Calculations with SevenNet-0+D3(BJ) in SevenNet gave the elastic constant C11 and shear modulus of 7 crystals of space group R3m, which are listed in the table.

```json
[
  {"crystal": "AlGa4As4P", "C11 (GPa)": 110.43, "shear modulus (GPa)": 29},
  {"crystal": "Mg2Zn3Cd2S7", "C11 (GPa)": 97.91, "shear modulus (GPa)": 22},
  {"crystal": "InS", "C11 (GPa)": 85.74, "shear modulus (GPa)": 16},
  {"crystal": "Mg2Zn3Cd2Se7", "C11 (GPa)": 78.07, "shear modulus (GPa)": 15},
  {"crystal": "NbSbN2Cl2", "C11 (GPa)": 68.29, "shear modulus (GPa)": 9},
  {"crystal": "Mg2Zn3Cd2Te7", "C11 (GPa)": 62.48, "shear modulus (GPa)": 12},
  {"crystal": "Al4TeSeS2", "C11 (GPa)": 52.03, "shear modulus (GPa)": 12}
]
```

Crystals with a higher shear modulus mostly had a higher elastic constant C11 as well. Al4TeSeS2 and NbSbN2Cl2 went against this tendency. Al4TeSeS2 had the higher shear modulus (12 GPa against 9 GPa), yet its elastic constant C11 (52.03 GPa) was lower than that of NbSbN2Cl2 (68.29 GPa).